All values in the table come from MACE-MPA-0+D3(BJ) calculations in MACE, and they cover the Debye temperature, formation energy and elastic constant C13 of 19 crystals of three elements.

| crystal | elastic Debye temperature (K) | formation energy (eV/atom) | C13 (GPa) |
|---|---|---|---|
| HgZnTe2 (P6_3mc) | 160 | -0.221 | 29 |
| ZnSe3C (R-3c) | 214 | 0.222 | 34 |
| BiAsTe2 (P3m1) | 158 | -0.098 | 38 |
| ZnHgSe2 (P3m1) | 167 | -0.411 | 38 |
| NbTlC2 (P6_3mc) | 219 | 0.876 | 46 |
| MgGeO3 (R-3c) | 564 | -2.211 | 48 |
| Li8SnO6 (P6_3cm) | 596 | -2.031 | 52 |
| CuAgCl2 (P4/mmm) | 153 | -0.391 | 52 |
| NaBiO3 (R3c) | 360 | -1.349 | 71 |
| Zr3Si3N8 (P-6) | 279 | -1.180 | 79 |
| ScInO3 (R-3c) | 424 | -2.649 | 83 |
| Zn3CdO4 (R3m) | 324 | -1.434 | 87 |
| LuYO3 (R32) | 423 | -3.829 | 93 |
| MgHfO3 (R32) | 482 | -3.397 | 99 |
| Si5PbN8 (R-3m) | 864 | -0.603 | 100 |
| NbAlC2 (P6_3mc) | 438 | 0.200 | 101 |
| ScAl3O6 (R3) | 854 | -3.342 | 114 |
| AlInO3 (R32) | 588 | -2.443 | 117 |
| ScGaO3 (R32) | 600 | -2.880 | 120 |

Broadly speaking, a crystal with a higher elastic constant C13 also has a higher Debye temperature, but the pattern is not strict. Zn3CdO4 doesn't follow this. Its elastic constant C13 is higher than that of MgGeO3 (87 GPa against 48 GPa), yet its Debye temperature, 324 K, is lower than the 564 K of MgGeO3.